The band gap, effective hole mass and volume per atom of 11 crystals of space group R3m were calculated with SIESTA 5.4.2 at the PBEsol level and are collected in the table.

| crystal | band gap (eV) | hole mass (mₑ) | volume per atom (Å³) |
|---|---|---|---|
| ScZnAlO4 | 2.53 | 1.0 | 11.3 |
| Mg5Se2S3 | 2.63 | 0.7 | 24.5 |
| ScInO3 | 2.11 | 0.7 | 12.9 |
| ScGaO3 | 1.98 | 0.6 | 11.6 |
| Mg4HgS5 | 1.45 | 0.5 | 23.6 |
| MgZn4SeS4 | 1.74 | 0.4 | 21.0 |
| NaYTeSe | 1.14 | 0.4 | 27.7 |
| GaBP2 | 0.36 | 0.3 | 15.9 |
| B5As4P | 1.15 | 0.2 | 13.5 |
| Mg2Cd2HgTe5 | 0.84 | 0.2 | 33.6 |
| Ga5As2P3 | 1.06 | 0.2 | 21.5 |

Of the crystals listed, 3 contain oxygen. Their mean effective hole mass is 0.8 mₑ, compared with 0.4 mₑ for the rest. In most cases a crystal with a larger effective hole mass also has a larger band gap. Not every pair fits. GaBP2 has an effective hole mass of 0.3 mₑ and B5As4P one of 0.2 mₑ, yet the band gap of GaBP2 (0.36 eV) is smaller than that of B5As4P (1.15 eV).